# Mean nearest-neighbour distance and density across crystals that contain palladium, computed values

For 11 crystals that contain palladium we computed the mean nearest-neighbour distance and density with MACE-MPA-0 in MACE, and the results are collected in the table. The mean atomic mass in the table is not a result of the calculations but follows directly from the formula.

<table>
<tr><th>crystal</th><th>mean atomic mass (u)</th><th>mean nearest-neighbour distance (Å)</th><th>density (g/cm³)</th></tr>
<tr><td>PdBi (rock salt)</td><td>158</td><td>2.860</td><td>11.19</td></tr>
<tr><td>NbPd3 (I4/mmm)</td><td>103</td><td>2.793</td><td>10.90</td></tr>
<tr><td>Cu2AuPdSn2 (I4mm)</td><td>111</td><td>2.692</td><td>10.23</td></tr>
<tr><td>CeGa2Pd2 (P4/nmm)</td><td>98</td><td>2.668</td><td>8.40</td></tr>
<tr><td>MnCuPd2 (Heusler)</td><td>83</td><td>2.651</td><td>9.59</td></tr>
<tr><td>Co2Pd (P-6m2)</td><td>75</td><td>2.518</td><td>9.84</td></tr>
<tr><td>Pd2Pt2SiGe3 (Pm)</td><td>106</td><td>2.488</td><td>10.88</td></tr>
<tr><td>TiTaPd2Si4 (Pm)</td><td>69</td><td>2.480</td><td>7.75</td></tr>
<tr><td>PdPtAs4 (P-1)</td><td>100</td><td>2.453</td><td>8.15</td></tr>
<tr><td>Pd3PtSi4 (Amm2)</td><td>78</td><td>2.447</td><td>9.17</td></tr>
<tr><td>Co2PdPtO4 (P2/m)</td><td>60</td><td>1.964</td><td>9.22</td></tr>
</table>

Most crystals with a larger mean nearest-neighbour distance also show a higher mean atomic mass, but this holds as a tendency rather than a rule. Compare CeGa2Pd2 with Pd2Pt2SiGe3. Although CeGa2Pd2 has a larger mean nearest-neighbour distance (2.668 Å versus 2.488 Å), its mean atomic mass is lower (98 u versus 106 u). We see the same kind of deviation for Co2Pd relative to PdPtAs4. Its mean nearest-neighbour distance is larger (2.518 Å, compared with 2.453 Å for PdPtAs4), and still its mean atomic mass is lower, at 75 u as opposed to 100 u. Among these crystals, Co2PdPtO4 has the smallest mean nearest-neighbour distance, 1.964 Å, while PdBi has the largest mean nearest-neighbour distance, 2.860 Å.